**Computed lattice parameter a, shear modulus and Debye temperature for crystals of space group P6mm**

For 6 crystals of space group P6mm, the lattice parameter a, shear modulus and Debye temperature given below were calculated at the PET-OMat-S level using UPET.

| crystal | a (Å) | shear modulus (GPa) | elastic Debye temperature (K) |
|---|---|---|---|
| YHf3Mn3Ge6 | 5.642 | 55.6 | 319.2 |
| YTa3Mn3Ge6 | 5.469 | 79.7 | 375.8 |
| YV3Mn3Ge6 | 5.214 | 97.8 | 492.7 |
| ZrCo6SiGe5 | 5.026 | 97.6 | 485.8 |
| HfCo6SiGe5 | 5.013 | 97.5 | 461.8 |
| ZrCo6Si5Ge | 4.928 | 120.7 | 600.8 |

In terms of lattice parameter a, YHf3Mn3Ge6 (5.642 Å) and ZrCo6Si5Ge (4.928 Å) mark the two ends of the range. Crystals with a higher Debye temperature tend to have a smaller lattice parameter a. The tendency does not hold for YV3Mn3Ge6 and HfCo6SiGe5. Although YV3Mn3Ge6 has a higher Debye temperature (492.7 K, against 461.8 K for HfCo6SiGe5), its lattice parameter a of 5.214 Å is larger than the 5.013 Å of HfCo6SiGe5.